Point defects in crystals that contain lanthanum: calculated outward shift of the neighbours, maximum shift of a host atom and defect formation energy

I ran r2SCAN+rVV10 calculations in the unnamed code for 6 point defects in crystals that contain lanthanum, and the table below gives the outward shift of the neighbours, maximum shift of a host atom and defect formation energy that came out of them.

| crystal | crystal structure | defect | mean outward shift of neighbours (Å) | max. shift of a host atom (Å) | defect formation energy (eV) |
|---|---|---|---|---|---|
| LaBiTeO2 | I4mm | Bi-on-La antisite, cell of 25 atoms | −0.05 | 0.1 | 5.7 |
| La3YO6 | P3m1 | O vacancy (site 5 of 6), cell of 39 atoms | 0.06 | 0.1 | 7.0 |
| LaOF | R-3m | La vacancy, cell of 23 atoms | 0.13 | 0.2 | 15.0 |
| La2AlFeO6 | R-3 | Al vacancy, cell of 39 atoms | 0.18 | 0.2 | 8.0 |
| LaIr3B2 | P6/mmm | La vacancy, cell of 35 atoms | −0.04 | 0.4 | 3.4 |
| LaY3O6 | P3m1 | Y vacancy (site 2 of 3), cell of 29 atoms | 0.18 | 0.6 | 14.3 |

The La vacancy in LaOF comes out with the highest defect formation energy in the table (15.0 eV), and the La vacancy in LaIr3B2 with the lowest defect formation energy (3.4 eV). The defect formation energy follows the outward shift of the neighbours fairly well, in the sense that crystals whose outward shift of the neighbours is larger mostly have a higher defect formation energy too. The Al vacancy in La2AlFeO6 and the La vacancy in LaOF go against the trend. With an outward shift of the neighbours of 0.18 Å, the Al vacancy in La2AlFeO6 lies above the La vacancy in LaOF at 0.13 Å, while its defect formation energy is lower, at 8.0 eV against 15.0 eV. The defects are all neutral, and their energies refer to atoms exchanged with the pure elements.